The table below lists the calculated densities of states near the Fermi level of 18 crystals that contain silicon, obtained with rVV10 in VASP 6.6.1. All calculations start from structures that had already been relaxed with PBEsol. Unlike the other columns, the mean atomic mass comes from the formula alone rather than from the calculations.

| crystal | structure | DOS within 0.2 eV of the Fermi level (states/eV per atom) | mean atomic mass (u) |
|---|---|---|---|
| NiSi | Pmmn | 0.273 | 43.4 |
| MoSi2 | I4/mmm | 0.085 | 50.7 |
| Pd4SiGe | P-6m2 | 0.486 | 87.7 |
| Pt4SiGe | P-6m2 | 0.448 | 146.8 |
| SiGeC | Imm2 | 0.084 | 37.6 |
| CoNiRuSi6 | I4mm | 0.391 | 43.0 |
| ZrTiSi4 | Amm2 | 0.230 | 41.9 |
| PdPtSiGe | Pm | 0.255 | 100.6 |
| WSiC2 | P3m1 | 0.394 | 59.0 |
| ScVSiGe | Pmc2_1 | 0.403 | 49.2 |
| TaSiAs | P4/nmm | 0.254 | 94.7 |
| LaRu3Si2 | P6/mmm | 0.928 | 83.0 |
| TiVSi4 | Amm2 | 0.501 | 35.2 |
| TaSi2C3 | P3m1 | 0.394 | 45.5 |
| Ni2Pd2SiGe3 | Pm | 0.305 | 72.0 |
| VSi2 | P6_422 | 0.581 | 35.7 |
| Pt2SiGe | Pmc2_1 | 0.236 | 122.7 |
| LaNi2Si | R-3m | 0.704 | 71.1 |

At one end of the range sits LaRu3Si2, with a density of states near the Fermi level of 0.928 states/eV per atom. At the other end is SiGeC, with 0.084 states/eV per atom. Within this table, the mean atomic mass and the density of states near the Fermi level show no clear relation to each other.